## Distance to the site's neighbours and change in volume per atom computed for a set of point defects in crystals that contain nitrogen

This table gives computed distance to the site's neighbours and change in volume per atom for 10 point defects in crystals that contain nitrogen. The calculations used PBEsol as implemented in Quantum ESPRESSO.

| crystal | crystal structure | defect | mean distance to neighbours (Å) | change in volume (%) |
|---|---|---|---|---|
| ZnSiN2 | R3m | 12.5% C, −1.2% biaxial strain in the (0001) plane | 1.74 | 1.17 |
| Al2Ga4P3N3 | P3m1 | Si-doped, cell of 36 atoms | 1.76 | 0.31 |
| InBAsN | P3m1 | 25% S | 1.93 | 7.40 |
| ZrHfN2 | P-6m2 | Ti-doped, cell of 36 atoms | 2.22 | -0.88 |
| Sc3GaN4 | Pmmm | 25% O | 2.23 | -1.12 |
| Ta3CrMo2N6 | P3m1 | 16.7% O | 2.28 | 0.52 |
| Hf4N3 | R3m | 16.7% B | 2.30 | 2.88 |
| Sc2InN3 | P-3m1 | O-doped, cell of 24 atoms | 2.31 | -0.11 |
| Ge3N4 | Fd-3m | 6.25% Cl | 2.49 | 5.85 |
| Ti2AlN | P6_3/mmc | 25% Ga | 2.86 | -0.42 |

The distance to the site's neighbours and the change in volume per atom show no clear relation in this table. Ti2AlN with 25% Ga has the largest distance to the site's neighbours in the table, at 2.86 Å. ZnSiN2 with 12.5% C has the smallest, at 1.74 Å.